For 10 films that contain nickel, I calculated net spin moment per atom and density of states near the Fermi level with LDA (VWN) in FLEUR MaX-R8.1, and the table collects them. For the structures themselves, a prior relaxation with PBEsol was used.

```
crystal        crystal structure                     film  net moment per atom (μB)  DOS within 0.2 eV of the Fermi level (states/eV per atom)
FeNi(001)                      –   9 Å, Fe at the surface                     1.643                                                        0.8
MnFeNi2(001)                   –   8 Å, Mn at the surface                     1.838                                                        1.1
Co4Ni(001)                  Immm                   18.3 Å                     1.413                                                        1.2
Co3Ni(001)                     –  14 Å, Ni at the surface                     1.356                                                        1.3
Co3NiPd(001)                   –   8 Å, Ni at the surface                     1.281                                                        1.4
CoNi(110)                 P4/mmm                    6.9 Å                     1.162                                                        1.4
FeNi2Ru(001)                   –   9 Å, Ru at the surface                     1.045                                                        1.4
NiPt2Ir(010)                   –   8 Å, Ni at the surface                     0.000                                                        1.5
Ni3AuPd2(100)                  –  13 Å, Au at the surface                     0.439                                                        1.5
NiPd(100)                      –  13 Å, Pd at the surface                     0.537                                                        1.7
```

MnFeNi2(001) has the largest net spin moment per atom here (1.838 μB), and NiPt2Ir(010) the smallest (0.000 μB). There is a tendency for net spin moment per atom and density of states near the Fermi level to move in opposite directions: where the net spin moment per atom is larger, the density of states near the Fermi level is usually lower. Against the tendency, NiPd(100) and NiPt2Ir(010) stand the other way round in density of states near the Fermi level: NiPd(100) has the larger net spin moment per atom (0.537 μB vs. 0.000 μB), but a density of states near the Fermi level of 1.7 states/eV per atom, which is higher than 1.5 states/eV per atom. Splitting the table, the 3 crystals that contain iron average 1.509 μB in net spin moment per atom, and the others 0.884 μB.